Point defects in crystals that contain cadmium: calculated maximum shift of a host atom, gap between filled and empty levels, outward shift of the neighbours and defect formation energy

The table below gives maximum shift of a host atom, gap between filled and empty levels, outward shift of the neighbours and defect formation energy for 11 point defects in crystals that contain cadmium. All values were obtained from PBEsol calculations carried out in VASP.

```
crystal,crystal structure,defect,max. shift of a host atom (Å),gap between filled and empty levels (eV),mean outward shift of neighbours (Å),defect formation energy (eV)
Zn2BeCd3S6,P3m1,"Zn-on-Cd antisite (site 2 of 3), cell of 36 atoms",0.19,1.410,-0.161,-0.55
Zn3Cd3Te5Se,P3m1,"Te vacancy (site 4 of 5), cell of 35 atoms",0.86,0.344,-0.689,2.14
MgCdHgSe3,P3m1,"Hg-on-Mg antisite, cell of 24 atoms",0.12,0.076,0.078,2.07
Zn5CdO6,R3,"O vacancy (site 3 of 4), cell of 23 atoms",0.30,0.999,-0.181,3.99
CdTe,I-4m2,"Te vacancy, +0.75% biaxial strain in the (001) plane, cell of 31 atoms",0.89,1.091,-0.108,2.53
ZnCdSe2,P-4m2,"Zn-on-Cd antisite, cell of 32 atoms",0.15,0.729,-0.152,-0.19
ZnCdHgTe3,P3m1,"Hg-on-Zn antisite, cell of 24 atoms",0.15,0.000,0.133,0.42
CdHg5Te6,P1,"Hg vacancy (site 1 of 3), cell of 23 atoms",0.86,0.000,-0.224,1.38
MgZn4CdO6,P3m1,"Mg-on-Zn antisite (site 4 of 4), cell of 36 atoms",0.04,0.338,-0.008,-2.46
Cd6SeS5,Cm,"S vacancy (site 2 of 5), cell of 35 atoms",0.66,1.485,-0.242,2.67
Cd4Se3S,P3m1,"Cd vacancy (site 3 of 4), cell of 31 atoms",0.30,0.000,-0.212,3.20
```

In general, the outward shift of the neighbours is smaller where the maximum shift of a host atom is larger, with some exceptions. An example that departs from the trend is the Te vacancy in CdTe. Its maximum shift of a host atom of 0.89 Å lies above the 0.30 Å of the Cd vacancy in Cd4Se3S, yet its outward shift of the neighbours is larger: −0.108 Å against −0.212 Å. The energies of the defects, which are neutral, are calculated for exchange of atoms with the pure elements.